# Minimum direct gaps of crystals that contain oxygen

This section reports the minimum direct gaps of 10 crystals that contain oxygen. The values were computed at the PBE+D3 level using GPAW. Before these calculations, all structures were relaxed with r2SCAN. The mean atomic mass is not a calculated result. It follows directly from the chemical formula.

| crystal | minimum direct gap (eV) | mean atomic mass (u) |
|---|---|---|
| SiO2 (I-42d) | 5.936 | 20.03 |
| SiO2 (P6_422) | 6.147 | 20.03 |
| SiO2 (P6_222) | 6.147 | 20.03 |
| SiO2 (P3_221) | 6.329 | 20.03 |
| AlPO4 (I-4) | 5.886 | 20.33 |
| CaSiO3 (R-3c) | 3.908 | 23.23 |
| GaPO4 (I-4) | 5.166 | 27.45 |
| NaCuO2 (Cmcm) | 0.836 | 29.63 |
| AlCuO2 (P6_3/mmc) | 2.725 | 30.63 |
| Si2GeSnO8 (Immm) | 2.604 | 31.29 |

The minimum direct gap ranges from 0.836 eV for NaCuO2 to 6.329 eV for SiO2 (P3_221). A higher mean atomic mass usually goes together with a smaller minimum direct gap in this table. GaPO4 and CaSiO3 run against this tendency. GaPO4 has the higher mean atomic mass (27.45 u against 23.23 u), yet its minimum direct gap is larger (5.166 eV against 3.908 eV).